Electron affinity, ionisation energy and band gap of films that contain aluminium

This table gives calculated values of the electron affinity, ionisation energy and band gap for 13 films that contain aluminium. The calculations used PBE0@PBE as implemented in GPAW 26.7.0. Before these calculations, the structures were relaxed with a different method, PBEsol.

| crystal | crystal structure | film | electron affinity (eV) | ionisation energy (eV) | band gap (eV) |
|---|---|---|---|---|---|
| AlIn2Sb3(11-20) | P3m1 | 9.1 Å | 3.4 | 5.31 | 1.9 |
| AlTlAsP(11-20) | P3m1 | 6.2 Å | 4.1 | 6.10 | 2.0 |
| GaAlN2(110) | P4/mmm | 6.2 Å | 3.1 | 5.40 | 2.3 |
| AlGa2AsP2(010) | Cm | 7.8 Å | 3.6 | 6.16 | 2.6 |
| InAlN2(110) | I-42d | 8.3 Å | 3.8 | 6.46 | 2.7 |
| Al2GaAs3(11-20) | P3m1 | 4.0 Å | 3.1 | 6.25 | 3.2 |
| YAlN2(11-20) | P3m1 | 3.4 Å | 1.5 | 4.84 | 3.3 |
| Al4AsP3(010) | Cm | 3.9 Å | 3.2 | 6.76 | 3.6 |
| AlN(10-10) | wurtzite | 8.1 Å | 2.4 | 6.96 | 4.5 |
| LiAlO2(001) | P4_12_12 | 4.7 Å | 1.9 | 7.75 | 5.9 |
| Li4TaAlO6(010) | Amm2 | 15.5 Å | 0.9 | 6.77 | 5.9 |
| TaAlO4(010) | Pbcn | 16.9 Å | 2.8 | 8.71 | 6.0 |
| AlHO2(010) | Pnma | 4.3 Å | 3.8 | 10.32 | 6.5 |

- The band gap ranges from 1.9 eV for AlIn2Sb3(11-20) to 6.5 eV for AlHO2(010).
- There is a tendency for a larger band gap to go with a higher ionisation energy.
- YAlN2(11-20) and AlTlAsP(11-20) go against this tendency. The band gap of YAlN2(11-20) is larger (3.3 eV against 2.0 eV), while its ionisation energy is lower: 4.84 eV against 6.10 eV.
- On average, the band gap is 6.1 eV for the 4 crystals that contain oxygen and 2.9 eV for the rest.